# Formation energy and volume per atom of crystals of space group P6/mmm

The formation energy and volume per atom in this table came from PBE calculations run in the unnamed plane-wave code, one for each of the 19 crystals of space group P6/mmm.

<table>
<tr><th>crystal</th><th>formation energy (eV/atom)</th><th>volume per atom (Å³)</th></tr>
<tr><td>LiHgSi12</td><td>0.50</td><td>30.2</td></tr>
<tr><td>LiAgC12</td><td>0.01</td><td>13.2</td></tr>
<tr><td>LiMgC12</td><td>0.01</td><td>8.8</td></tr>
<tr><td>MgMn6Sn6</td><td>0.00</td><td>17.7</td></tr>
<tr><td>CaMg2</td><td>-0.05</td><td>29.0</td></tr>
<tr><td>TiGe2</td><td>-0.09</td><td>16.8</td></tr>
<tr><td>LuMn6Sn6</td><td>-0.12</td><td>17.6</td></tr>
<tr><td>MgCo6Ge6</td><td>-0.22</td><td>13.2</td></tr>
<tr><td>ZrHfBe10</td><td>-0.24</td><td>10.3</td></tr>
<tr><td>NaHg2</td><td>-0.24</td><td>25.8</td></tr>
<tr><td>Ru6MoSi6</td><td>-0.25</td><td>14.3</td></tr>
<tr><td>Pd6MoSi6</td><td>-0.26</td><td>15.0</td></tr>
<tr><td>Ir6MoSi6</td><td>-0.27</td><td>14.8</td></tr>
<tr><td>FeSi</td><td>-0.31</td><td>13.0</td></tr>
<tr><td>LaRu3Si2</td><td>-0.63</td><td>16.9</td></tr>
<tr><td>ZrNb3B8</td><td>-0.80</td><td>9.5</td></tr>
<tr><td>LaIr3Si2</td><td>-0.93</td><td>17.0</td></tr>
<tr><td>ReMoO6</td><td>-1.75</td><td>15.0</td></tr>
<tr><td>MoO3</td><td>-1.85</td><td>15.2</td></tr>
</table>

Between volume per atom and formation energy we found no clear relation in this table. Of all the crystals, LiHgSi12 had the largest volume per atom, 30.2 Å³, and LiMgC12 had the smallest volume per atom, 8.8 Å³. With almost equal volumes per atom (15.0 Å³ for Pd6MoSi6, 15.2 Å³ for MoO3), the two still differed clearly in formation energy, -0.26 eV/atom against -1.85 eV/atom.